## Crystals of space group Pm-3m that contain sulfur: elastic constant C12 and mean nearest-neighbour distance

Below are elastic constant C12 and mean nearest-neighbour distance of 8 crystals of space group Pm-3m that contain sulfur. The values come from SevenNet-0 calculations run in SevenNet.

\begin{tabular}{lrr}
\hline
crystal & C12 (GPa) & mean nearest-neighbour distance (Å) \\
\hline
Lu3ZrS4 & 72.3 & 2.6687 \\
Mg3ZnS4 & 55.5 & 2.5996 \\
LaLu3S4 & 46.5 & 2.7582 \\
Ca3ZnS4 & 38.5 & 2.7991 \\
Lu3InS4 & 35.5 & 2.7356 \\
Ca3GeS & 22.4 & 2.8501 \\
Ca3SnS & 21.2 & 2.8669 \\
Ba3SiS & 2.4 & 3.1847 \\
\hline
\end{tabular}

Mean nearest-neighbour distance ranges from 2.5996 Å for Mg3ZnS4 to 3.1847 Å for Ba3SiS. Crystals with a larger mean nearest-neighbour distance mostly have a lower elastic constant C12. The tendency does not hold for Lu3ZrS4 and Mg3ZnS4. Despite a larger mean nearest-neighbour distance (2.6687 Å against 2.5996 Å), Lu3ZrS4 has a higher elastic constant C12, 72.3 GPa against 55.5 GPa.